I calculated the bulk modulus and Poisson's ratio of 12 crystals that contain sulfur with PBEsol, using the unnamed plane-wave code, and the values are collected in the table below.

\begin{tabular}{lrr}
\hline
crystal & bulk modulus (GPa) & Poisson's ratio \\
\hline
LiTaCu2S4 (P-42m) & 26.40 & 0.26 \\
ScPSe2S2 (C2) & 27.59 & 0.27 \\
Li2ZnSiS4 (Pmn2\_1) & 47.47 & 0.32 \\
Hg5Te2Se2S (R3m) & 47.54 & 0.37 \\
CdHg2Se2S (Cmc2\_1) & 54.10 & 0.38 \\
CaSnS2 (Cmmm) & 61.44 & 0.27 \\
GaInAg2S4 (I-4) & 67.57 & 0.37 \\
Zn5Se2S3 (I-4m2) & 72.98 & 0.31 \\
Y3Sb2S (P-3m1) & 74.16 & 0.25 \\
GaCuSeS (Cc) & 78.81 & 0.31 \\
ZnCuAgSiS4 (I-4) & 82.67 & 0.35 \\
Al2CuAgS4 (I-42m) & 83.89 & 0.35 \\
\hline
\end{tabular}

Of all the crystals here, Al2CuAgS4 has the highest bulk modulus, 83.89 GPa, and LiTaCu2S4 the lowest bulk modulus, 26.40 GPa. Poisson's ratio and bulk modulus don't seem to be connected here in any obvious way.